The density of states near the Fermi level and change in volume per atom shown in the table for 11 point defects in crystals that contain niobium are not measured but computed, using PBEsol as implemented in VASP 6.6.1.

| crystal | crystal structure | defect | DOS within 0.4 eV of the Fermi level (states/eV per atom) | change in volume (%) |
|---|---|---|---|---|
| TaNbSi3C5 | P3m1 | 6.67% N | 0.3 | -0.67 |
| TaNbAsP | Imm2 | 20% Si | 0.3 | 0.63 |
| Ta4NbC5 | C2/m | Ti-doped, cell of 30 atoms | 0.3 | -0.58 |
| NbC | rock salt | 6.25% Cl | 0.3 | 3.33 |
| TiNbAlC | P-3m1 | Ta-doped, cell of 32 atoms | 0.3 | 0.15 |
| Nb3AsP2 | Imm2 | 25% Pb | 0.3 | 2.32 |
| HfNbO4 | P-4m2 | Y-doped, cell of 24 atoms | 0.4 | 2.31 |
| NbP | WC type | 25% Cr, +1.5% biaxial strain in the (0001) plane | 0.4 | -3.65 |
| Nb2SnC | P6_3/mmc | 12.5% Sb | 0.5 | 0.13 |
| NbMo2 | CdI2 type | 25% Sn, +2.4% biaxial strain in the (0001) plane | 0.6 | 1.12 |
| NbCoSb | half-Heusler | Sn-doped, cell of 24 atoms | 1.2 | -0.04 |

The change in volume per atom does not appear to follow the density of states near the Fermi level in any clear way for these crystals. Of all the crystals in the table, NbC with 6.25% Cl has the largest change in volume per atom, at 3.33 %, whereas NbP with 25% Cr has the smallest change in volume per atom, at -3.65 %.